## Crystals that contain oxygen: calculated minimum direct gap, mean nearest-neighbour distance and density

I ran PBEsol+D3 calculations in GPAW 26.7.0 for 9 crystals that contain oxygen, and the table gives the minimum direct gap, mean nearest-neighbour distance and density that came out of them. Unlike the other columns, the mean atomic mass follows from the formula alone.

| crystal | minimum direct gap (eV) | mean atomic mass (u) | mean nearest-neighbour distance (Å) | density (g/cm³) |
|---|---|---|---|---|
| CaSO4 (F-43m) | 5.20 | 23 | 1.598 | 1.49 |
| Na2SiO3 (Cmc2_1) | 4.29 | 20 | 1.848 | 2.65 |
| Si2N2O (Cmc2_1) | 5.04 | 20 | 1.676 | 2.79 |
| ZnAl2O4 (spinel) | 4.00 | 26 | 1.921 | 4.61 |
| BaCaSn2O6 (P4/mmm) | 1.51 | 51 | 2.191 | 6.36 |
| InCuO2 (P6_3/mmc) | 0.76 | 53 | 1.919 | 6.48 |
| LaAlO3 (cubic perovskite) | 3.52 | 43 | 2.038 | 6.66 |
| BaSnO3 (cubic perovskite) | 1.46 | 61 | 2.226 | 7.27 |
| Lu2O3 (P-3m1) | 3.85 | 80 | 2.205 | 10.67 |

On the whole, the minimum direct gap is smaller where the mean atomic mass is higher, though not in every case. Compare Lu2O3 with BaCaSn2O6. Although Lu2O3 has the higher mean atomic mass, 80 u against 51 u, its minimum direct gap of 3.85 eV is larger than that of BaCaSn2O6, 1.51 eV. The minimum direct gap ranges from 0.76 eV for InCuO2 to 5.20 eV for CaSO4.